# Calculated volume per atom, density of states near the Fermi level and Fermi velocity of crystals that contain silver

The table below lists the volume per atom, density of states near the Fermi level and Fermi velocity of 15 crystals that contain silver, calculated with LDA in Quantum ESPRESSO 7.5.

```
crystal             volume per atom (Å³)  DOS within 0.2 eV of the Fermi level (states/eV per atom)  mean Fermi velocity (×10⁵ m/s)
TaAg3 (Cu3Au type)                  16.6                                                        1.8                            2.22
TiAgIrRu (P3m1)                     14.5                                                        1.3                            2.59
AgW (CsCl type)                     15.7                                                        1.2                            3.99
LaAg (CsCl type)                    25.5                                                        1.0                            4.88
YAg (CsCl type)                     22.1                                                        0.7                            5.45
AgMo3 (Cu3Au type)                  15.1                                                        0.6                            6.41
YInAg2 (Heusler)                    19.6                                                        0.3                            7.41
AgAu2Sn (P-6m2)                     20.4                                                        0.5                            7.82
Li2AgPd (Heusler)                   12.9                                                        0.2                            9.77
In2AgAu (Cmmm)                      19.9                                                        0.3                           10.46
Li2InAg (F-43m)                     16.2                                                        0.3                           10.57
ZnAg3 (C2/m)                        15.4                                                        0.2                           11.95
Mg2AgAu (Heusler)                   16.7                                                        0.3                           12.92
Ag3Hg (Cu3Au type)                  16.9                                                        0.3                           13.28
CdAg (CsCl type)                    17.3                                                        0.2                           14.85
```

Volume per atom ranges from 12.9 Å³ for Li2AgPd up to 25.5 Å³ for LaAg. Sorting by density of states near the Fermi level does not bring the volumes per atom into any recognisable pattern.